For 10 crystals of space group P4/mmm I calculated the density and volume per atom with optPBE-vdW, using VASP, and collected the results in the table below. The mean atomic mass is listed for reference. It is fixed by the composition, not computed.

```json
[
  {"crystal": "SrCrO2", "density (g/cm³)": 5.18, "mean atomic mass (u)": 42.9, "volume per atom (Å³)": 13.8},
  {"crystal": "SrCuO2", "density (g/cm³)": 5.55, "mean atomic mass (u)": 45.8, "volume per atom (Å³)": 13.7},
  {"crystal": "SrAgO2", "density (g/cm³)": 6.15, "mean atomic mass (u)": 56.9, "volume per atom (Å³)": 15.4},
  {"crystal": "FeNi", "density (g/cm³)": 8.35, "mean atomic mass (u)": 57.3, "volume per atom (Å³)": 11.4},
  {"crystal": "NiIrSi4", "density (g/cm³)": 6.82, "mean atomic mass (u)": 60.5, "volume per atom (Å³)": 14.7},
  {"crystal": "CsZn4AsN2", "density (g/cm³)": 5.64, "mean atomic mass (u)": 62.2, "volume per atom (Å³)": 18.3},
  {"crystal": "MnGa2", "density (g/cm³)": 6.63, "mean atomic mass (u)": 64.8, "volume per atom (Å³)": 16.2},
  {"crystal": "MnIn2", "density (g/cm³)": 7.23, "mean atomic mass (u)": 94.9, "volume per atom (Å³)": 21.8},
  {"crystal": "InNi2Au", "density (g/cm³)": 11.82, "mean atomic mass (u)": 107.3, "volume per atom (Å³)": 15.1},
  {"crystal": "InAg2Au", "density (g/cm³)": 11.36, "mean atomic mass (u)": 131.9, "volume per atom (Å³)": 19.3}
]
```

The volume per atom ranges from 11.4 Å³ for FeNi up to 21.8 Å³ for MnIn2. Volume per atom and mean atomic mass broadly move in the same direction in this set: a larger volume per atom tends to come with a higher mean atomic mass.

Compare CsZn4AsN2 with InNi2Au. Although CsZn4AsN2 has the larger volume per atom, 18.3 Å³ against 15.1 Å³, its mean atomic mass of 62.2 u is lower than that of InNi2Au, 107.3 u. Another exception: SrCrO2 has a larger volume per atom than FeNi (13.8 Å³ against 11.4 Å³), but its mean atomic mass is lower, 42.9 u compared with 57.3 u. With a volume per atom of 15.4 Å³ for SrAgO2 and 15.1 Å³ for InNi2Au, the two are close in that respect, yet the mean atomic mass is quite different (56.9 u versus 107.3 u). If you take the 3 entries that contain indium, their volume per atom averages 18.7 Å³. For the others the average is 14.8 Å³.